## Formation energy, density, band gap and volume per atom of crystals of space group C2

Logged here are 12 crystals of space group C2 with their formation energy, density, band gap and volume per atom, computed at the r2SCAN+D3(BJ) level using VASP.

```
crystal	formation energy (eV/atom)	density (g/cm³)	band gap (eV)	volume per atom (Å³)
Si3GeC2O4	-1.5220	3.773	2.9	10.8
MnH4SCl2O	-0.9588	2.242	2.9	14.6
TiZnAs2S8	-0.5332	3.220	0.6	22.3
Pt2SnSe4S2	-0.4854	7.158	0.9	22.9
ZnGeCl6	-1.1189	3.176	2.9	22.9
K2Hg3Si2S8	-0.8541	4.409	1.8	24.9
AgSbP2Se6	-0.1857	4.962	1.3	25.6
K2Hg3Ge2S8	-0.7060	4.659	1.7	25.7
NaSbP2Se6	-0.4041	4.265	1.4	26.5
K2Hg3Sn2S8	-0.7071	4.754	1.6	27.3
K2Hg3Pb2S8	-0.5358	5.305	1.0	28.2
TiBr3Cl	-1.6328	3.797	1.9	28.3
```

Taken across the table, the crystals with the higher formation energy mostly show the smaller band gap. Compare AgSbP2Se6 and TiZnAs2S8. Although AgSbP2Se6 has the higher formation energy (-0.1857 eV/atom, with -0.5332 eV/atom for TiZnAs2S8), its band gap is larger, at 1.3 eV against 0.6 eV. Taking only the 3 crystals that contain chlorine gives a mean band gap of 2.6 eV. The rest of the table gives 1.5 eV.